# Table of density, volume per atom, effective electron mass and band gap for crystals that contain zinc

The table lists the density, volume per atom, effective electron mass and band gap of 15 crystals that contain zinc. All values were calculated with WC in SIESTA.

| crystal | density (g/cm³) | volume per atom (Å³) | electron mass (mₑ) | band gap (eV) |
|---|---|---|---|---|
| ZnCd4Te4Se (R3m) | 5.846 | 31.37 | 0.061 | 0.5 |
| Zn2Cd3Te5 (R3m) | 5.728 | 32.06 | 0.067 | 0.7 |
| Zn3HgSe2S2 (Amm2) | 5.614 | 22.88 | 0.084 | 0.8 |
| MgZn2Al3Sb3Te3 (Cm) | 4.519 | 30.14 | 0.092 | 1.4 |
| MgZn2CdTe4 (P3m1) | 5.136 | 31.43 | 0.092 | 1.0 |
| ZnCdSn2O6 (R3) | 6.913 | 12.28 | 0.159 | 1.0 |
| K4ZnSb2 (C222_1) | 2.919 | 37.82 | 0.183 | 1.0 |
| Zn4Si2GeSnN8 (P1) | 5.652 | 11.40 | 0.220 | 1.9 |
| MgZn3O4 (Amm2) | 4.781 | 12.35 | 0.221 | 1.4 |
| ZnAlInO4 (R3m) | 5.670 | 11.35 | 0.249 | 1.9 |
| CaZnO2 (Pmmn) | 4.942 | 11.55 | 0.307 | 2.6 |
| ScZn2Al2InO8 (Pm) | 5.053 | 11.09 | 0.314 | 2.5 |
| Hf2ZnCdO6 (R3) | 8.637 | 12.13 | 0.407 | 3.4 |
| Ba2ZnB2O6 (R-3m) | 5.617 | 12.30 | 0.456 | 3.7 |
| CaZnS2 (Pmmn) | 3.666 | 19.20 | 0.464 | 2.3 |

CaZnS2 has the largest effective electron mass of the table, 0.464 mₑ. ZnCd4Te4Se has the smallest, 0.061 mₑ. The table shows a tendency. A larger effective electron mass usually comes with a larger band gap. Compare K4ZnSb2 with MgZn2Al3Sb3Te3. K4ZnSb2 has the larger effective electron mass of the two, 0.183 mₑ against 0.092 mₑ. Its band gap is still smaller, 1.0 eV against 1.4 eV. This pair is an exception. The effective electron mass is almost equal for Ba2ZnB2O6 and CaZnS2, at 0.456 mₑ and 0.464 mₑ. The band gap is not. It is 3.7 eV for Ba2ZnB2O6 and 2.3 eV for CaZnS2.

The band gaps here come from WC. They are usually smaller than measured band gaps.